Density of states near the Fermi level and change in volume per atom in a set of point defects in crystals that contain molybdenum

The table below lists the density of states near the Fermi level and change in volume per atom of 10 point defects in crystals that contain molybdenum, all calculated with LDA in CP2K 2026.2.

| crystal | crystal structure | defect | DOS within 0.4 eV of the Fermi level (states/eV per atom) | change in volume (%) |
|---|---|---|---|---|
| MoTeS | Pm | 12.5% Bi | 0.417 | -0.07 |
| TiMo3Te5Se3 | P3m1 | Bi-doped, cell of 36 atoms | 0.326 | 1.32 |
| MoP | WC type | 25% S | 0.372 | -0.07 |
| Mo3Si5C8 | P3m1 | 12.5% N | 0.421 | -1.56 |
| Mo4Te5Se3 | Pm | 20% P | 0.346 | -6.30 |
| MoPI | P6_3mc | 25% Se | 0.363 | -2.49 |
| TiMoTe2Se2 | P3m1 | Bi-doped, cell of 24 atoms | 0.476 | 1.56 |
| Mo2Te3Se | Pm | 8.33% Bi | 0.373 | -0.22 |
| Mo4Te3SeS4 | P3m1 | 25% Cl | 0.304 | 0.44 |
| TiMoSe4 | P-6m2 | 25% As | 0.642 | -1.68 |

No crystal in the table exceeds TiMoSe4 with 25% As in density of states near the Fermi level, which reaches 0.642 states/eV per atom there, and none falls below Mo4Te3SeS4 with 25% Cl, at 0.304 states/eV per atom. The change in volume per atom and the density of states near the Fermi level do not appear to be connected in any evident way here. The mean density of states near the Fermi level is 0.481 states/eV per atom for the 3 crystals that contain titanium and 0.371 states/eV per atom for all the others.